## Computed density and elastic constant C13 across crystals of space group I4/mmm

This table holds calculated density and elastic constant C13 for 18 crystals of space group I4/mmm. The method was PET-OMat-S, and the program was UPET.

| crystal | density (g/cm³) | C13 (GPa) |
|---|---|---|
| K6SeS2 | 1.932 | 9.8 |
| In5Cu2 | 7.638 | 29.0 |
| Be12Pt | 4.596 | 43.4 |
| Hf4Sb4C | 7.295 | 52.0 |
| Ba3Pb2O7 | 7.376 | 54.3 |
| TiNbAl2 | 4.898 | 88.1 |
| ThRu2Si2 | 9.358 | 95.6 |
| Ga2Fe9Ge | 8.408 | 109.0 |
| ZrH2 | 5.639 | 109.3 |
| TaAl2Cu | 8.006 | 113.2 |
| NiCu2Ag | 9.404 | 127.6 |
| Sc2GaN3 | 5.041 | 131.4 |
| V8Cr | 6.420 | 133.5 |
| Co2Cu | 8.979 | 151.2 |
| Ni5B | 8.115 | 172.9 |
| TaW2N3 | 14.977 | 174.0 |
| Ni8W | 10.721 | 177.3 |
| PtRu4 | 14.019 | 194.1 |

The elastic constant C13 is highest for PtRu4 and lowest for K6SeS2. The two values are 194.1 GPa and 9.8 GPa. In most cases, where the density is higher, the elastic constant C13 is higher. The trend fails for ThRu2Si2 against V8Cr. Density: 9.358 g/cm³ and 6.420 g/cm³. Elastic constant C13: 95.6 GPa and 133.5 GPa. The elastic constant C13 of ThRu2Si2 is lower despite the higher density. Likewise, In5Cu2 does not follow the tendency when set against Sc2GaN3. Its density is 7.638 g/cm³, while Sc2GaN3 has 5.041 g/cm³. So In5Cu2 has the higher density. Its elastic constant C13 of 29.0 GPa is still lower than the 131.4 GPa of Sc2GaN3. Group 1: the 3 crystals that contain nickel, mean elastic constant C13 159.3 GPa. Group 2: all others, mean elastic constant C13 99.2 GPa.